**Distance to the site's neighbours and change in volume per atom of point defects in crystals that contain gallium**

For 9 point defects in crystals that contain gallium, the table gives the distance to the site's neighbours and change in volume per atom as calculated with PBEsol in the unnamed code.

```
crystal       crystal structure                                                                 defect  mean distance to neighbours (Å)  change in volume (%)
La3GaO                    Pm-3m                                              S-doped, cell of 35 atoms                            2.664                   3.7
AlGa2InSbAs3                 Cm                                             Cd-doped, cell of 32 atoms                            2.615                  -0.5
Ga2InAs3                     Cm  Si-doped, +0.8% biaxial strain in the (10-10) plane, cell of 24 atoms                            2.443                   0.4
ZnGaNO                   Pca2_1                                             As-doped, cell of 32 atoms                            2.297                   4.6
Li2AlGaO4                C222_1                                             Cd-doped, cell of 32 atoms                            2.246                   4.7
YScGaN3                    P3m1                                                                 25% Ge                            2.150                  -0.2
ZnGa2O4                  spinel                                             Cd-doped, cell of 56 atoms                            2.109                   1.3
GaInO3                      R3c                                                                 25% Zn                            2.089                   1.3
AlGa5P3N3                  P3m1                                              C-doped, cell of 48 atoms                            2.017                  -0.3
```

At the top of the range of change in volume per atom is Cd-doped Li2AlGaO4 with 4.7 %. At the bottom is Cd-doped AlGa2InSbAs3 with -0.5 %. For these crystals, the distance to the site's neighbours does not follow the change in volume per atom in any clear way. For the 5 crystals that contain oxygen, the change in volume per atom averages 3.1 %. The other crystals average -0.1 %.